**Density, Young's modulus and bulk modulus for a set of crystals that contain carbon**

Below are 11 crystals that contain carbon with their density, Young's modulus and bulk modulus, as calculated using SevenNet with SevenNet-0.

```
crystal,density (g/cm³),Young's modulus (GPa),bulk modulus (GPa)
Rb2PtC2 (P-3m1),4.8,30.9,28
Co3NiC2 (Pm),7.7,159.8,271
Ti4W2CN (P-3m1),9.1,176.0,220
HfSiC2 (P6_3mc),7.5,183.2,193
LaLuCO (R3m),8.6,97.5,112
TaNbCN (P3m1),11.1,224.6,273
TaC (P6_3/mmc),12.2,136.0,238
ThYNi4B4C2 (Cmmm),7.6,153.3,199
TaVCN (P3m1),10.3,246.0,287
Si3GeC (Cm),3.4,97.0,88
Si6Ge3C (Cm),3.5,92.8,77
```

- By and large, bulk modulus increases along with Young's modulus across these crystals.
- One exception: HfSiC2 has the higher Young's modulus (183.2 GPa against 136.0 GPa for TaC), yet its bulk modulus (193 GPa) is lower than that of TaC (238 GPa).
- Splitting the table, the 3 crystals that contain nitrogen average 215.5 GPa in Young's modulus, while the remaining ones average 118.8 GPa.